## Calculated density and shear modulus of crystals of the Cu3Au type

In a series of unnamed-code calculations with r2SCAN, the density and shear modulus were determined for 9 crystals of the Cu3Au type, and the table summarizes the outcome.

```
crystal	density (g/cm³)	shear modulus (GPa)
Th3Sc	10.02	31.2
YIn3	7.32	28.8
Th3Y	10.08	34.5
Ac3La	7.76	9.6
LaIn3	7.41	30.7
LuMg3	4.25	14.2
ThSn3	9.16	30.4
ScIn3	7.13	25.3
ScAl3	3.07	78.1
```

No evident connection between the density and the shear modulus can be read from the table. The density increases steadily along ScIn3 7.13 g/cm³, YIn3 7.32 g/cm³, LaIn3 7.41 g/cm³, a series in which one element descends through its group while the rest of the formula is kept. The 3 crystals that contain thorium have a mean density of 9.75 g/cm³, while the remaining crystals average 6.16 g/cm³.